Results for single layers: mean nearest-neighbour distance, band gap and electron affinity

Each row of the table is one of 10 single layers. The columns hold mean nearest-neighbour distance, band gap and electron affinity, and these were computed in the unnamed code with LDA.

| crystal | mean nearest-neighbour distance (Å) | band gap (eV) | electron affinity (eV) |
|---|---|---|---|
| MgZnBr4 | 2.5860 | 3.473 | 3.75 |
| MgCdBr4 | 2.6594 | 3.403 | 3.82 |
| PbI2 | 3.1777 | 2.381 | 4.00 |
| Pb4I7Br | 3.1140 | 2.369 | 4.08 |
| GaTeCl | 2.3150 | 2.247 | 4.27 |
| PbIBr | 3.0501 | 2.234 | 4.30 |
| PbBr2 | 2.9900 | 2.586 | 4.46 |
| MgMnBr4 | 2.6216 | 1.167 | 4.69 |
| MgHgBr4 | 2.6697 | 2.038 | 4.92 |
| HfS2 | 2.5106 | 0.986 | 5.40 |

On the whole, a larger electron affinity goes with a smaller band gap in this table. A few crystals may not follow this. Not every pair fits. Compare PbBr2 (electron affinity 4.46 eV, band gap 2.586 eV) with Pb4I7Br (electron affinity 4.08 eV, band gap 2.369 eV). The electron affinity is larger for PbBr2, and yet the band gap is larger. The largest electron affinity in this set belongs to HfS2, and the smallest electron affinity belongs to MgZnBr4. Their values are 5.40 eV and 3.75 eV.